Maximum atomic spin moments of crystals that contain vanadium

Below are 16 crystals that contain vanadium with their maximum atomic spin moments. We computed them with r2SCAN, using VASP 6.6.1. The relaxed structures come from PBE+D3(BJ). The column with mean atomic mass needs no calculation. The formula fixes it.

| crystal | structure | max. spin moment of an atom (μB) | mean atomic mass (u) |
|---|---|---|---|
| HfVTe4 | P2/m | 1.754 | 123.3 |
| VPt3Se8 | P2/m | 1.729 | 105.7 |
| VAlTe4 | P-6m2 | 1.326 | 98.1 |
| TaVSe4 | P-6m2 | 1.138 | 91.3 |
| VSnSe4 | C2/m | 1.442 | 80.9 |
| VWSe2S2 | P-6m2 | 0.970 | 76.1 |
| VMoTeS3 | Pm | 0.727 | 61.8 |
| VMoSe2S2 | P3m1 | 0.981 | 61.5 |
| VInP2Cl2 | Pm | 1.909 | 49.8 |
| VSnS4 | P3m1 | 1.288 | 49.6 |
| VAg2F6 | P-3m1 | 0.974 | 42.3 |
| V2AsPS6 | Cm | 1.979 | 40.0 |
| VCl3 | R-3 | 1.863 | 39.3 |
| VS2 | P6_3/mmc | 0.971 | 38.4 |
| VClO | Pmmn | 1.872 | 34.1 |
| VF4 | Cmmm | 1.020 | 25.4 |

V2AsPS6 has the largest maximum atomic spin moment, at 1.979 μB. VMoTeS3 has the smallest maximum atomic spin moment, at 0.727 μB. We see no clear link between the mean atomic mass and the maximum atomic spin moment here. The mean maximum atomic spin moment is 1.881 μB for the 3 crystals that contain chlorine and 1.254 μB for the rest.